All values in this table were calculated with PET-OMAD-S, using UPET. It covers the minimum optical phonon frequency and elastic constant C11 of 16 crystals of space group P4/mmm that contain ruthenium.

| crystal | min. optical phonon at Γ (cm⁻¹) | C11 (GPa) |
|---|---|---|
| Nb2CuRu | 130.0 | 251 |
| Ga2CoRu | 143.0 | 272 |
| CuRu | 148.2 | 285 |
| ScHfRu2 | 108.6 | 320 |
| Co2RuSi3 | 108.5 | 326 |
| ZnRu2Si | 109.9 | 329 |
| Ti2TaRu3 | 93.6 | 339 |
| Be2PtRu | 110.8 | 339 |
| Ti2Al2RhRu3 | 89.1 | 343 |
| TiNbRu6 | 121.2 | 357 |
| TiTa4Ru5 | 45.7 | 362 |
| NbAl2Ru3 | 111.9 | 377 |
| TaNbRu6 | 114.7 | 387 |
| TiRu6W | 115.7 | 397 |
| TaAlRu2 | 144.0 | 407 |
| NiRu | 196.6 | 411 |

The minimum optical phonon frequency was highest for NiRu (196.6 cm⁻¹) and lowest for TiTa4Ru5 (45.7 cm⁻¹). The minimum optical phonon frequency did not follow the elastic constant C11 in any evident way.